### Calculated values: densities of states near the Fermi level of crystals of space group P3m1 that contain nitrogen

The following table gives calculated densities of states near the Fermi level for 6 crystals of space group P3m1 that contain nitrogen. The calculations used LDA as implemented in SIESTA. The crystal structures were relaxed beforehand with rev-vdW-DF2. The mean atomic mass is given by the composition alone and requires no calculation of the crystal.

| crystal | mean atomic mass (u) | DOS within 0.2 eV of the Fermi level (states/eV per atom) |
|---|---|---|
| Ga3InSbN3 | 60.97 | 0.150 |
| InB3P2N2 | 29.65 | 0.190 |
| GaBPN | 31.38 | 0.228 |
| InBPN | 42.65 | 0.366 |
| MnSnN2 | 50.42 | 0.491 |
| AlBPN | 20.69 | 0.205 |

Of all entries, the highest density of states near the Fermi level belongs to MnSnN2 (0.491 states/eV per atom) and the lowest density of states near the Fermi level to Ga3InSbN3 (0.150 states/eV per atom). The table shows no clear relation between the density of states near the Fermi level and the mean atomic mass. Replacing one element by the heavier members of its group raises the density of states near the Fermi level at every step: AlBPN 0.205 states/eV per atom, GaBPN 0.228 states/eV per atom, InBPN 0.366 states/eV per atom.